In this example we consider 11 crystals that contain silicon. For each of them the longitudinal speed of sound and maximum zone-centre phonon frequency without LO shift were calculated at the SevenNet-0 level using SevenNet 0.13.0, and the results are collected in the following table.

| crystal | structure | longitudinal speed of sound (km/s) | max. phonon at Γ, no LO shift (cm⁻¹) |
|---|---|---|---|
| ZnSiN2 | P-6m2 | 7.3 | 612.19 |
| ZrNbSi4 | P2/c | 6.3 | 336.55 |
| Si5Sn2Pb | P-42m | 4.2 | 393.21 |
| ZnSiO3 | Pnma | 8.4 | 837.14 |
| Co2NiRuSi8 | C2/m | 5.7 | 349.91 |
| TiNi2MoSi2 | Pmc2_1 | 6.1 | 372.04 |
| HfTiSiGeO8 | Imm2 | 7.8 | 819.77 |
| CdSi2GeO7 | C2 | 7.0 | 987.87 |
| ZrSiO4 | F-43m | 7.9 | 1043.55 |
| Zr4Pt3RuSi4 | Pm | 5.0 | 337.15 |
| TaNiSi | half-Heusler | 4.5 | 263.54 |

The maximum zone-centre phonon frequency without LO shift ranges from 263.54 cm⁻¹ for TaNiSi to 1043.55 cm⁻¹ for ZrSiO4. Broadly speaking, the maximum zone-centre phonon frequency without LO shift increases with the longitudinal speed of sound in this set, so that a higher longitudinal speed of sound generally means a higher maximum zone-centre phonon frequency without LO shift. The trend does not hold for ZrNbSi4 and Si5Sn2Pb. Although the longitudinal speed of sound of ZrNbSi4 is higher (6.3 km/s compared with 4.2 km/s), its maximum zone-centre phonon frequency without LO shift of 336.55 cm⁻¹ is lower than the 393.21 cm⁻¹ of Si5Sn2Pb. The same kind of deviation appears for HfTiSiGeO8 and CdSi2GeO7. The longitudinal speed of sound is higher for HfTiSiGeO8 (7.8 km/s) than for CdSi2GeO7 (7.0 km/s), and yet HfTiSiGeO8 has the lower maximum zone-centre phonon frequency without LO shift, 819.77 cm⁻¹ compared with 987.87 cm⁻¹. If we separate the 4 crystals that contain oxygen from the rest, we find an average maximum zone-centre phonon frequency without LO shift of 922.08 cm⁻¹ for this group and 380.66 cm⁻¹ for the remaining crystals.

Calculations of this kind do not tell us whether all of these crystals can actually be made. Some of them exist only on paper.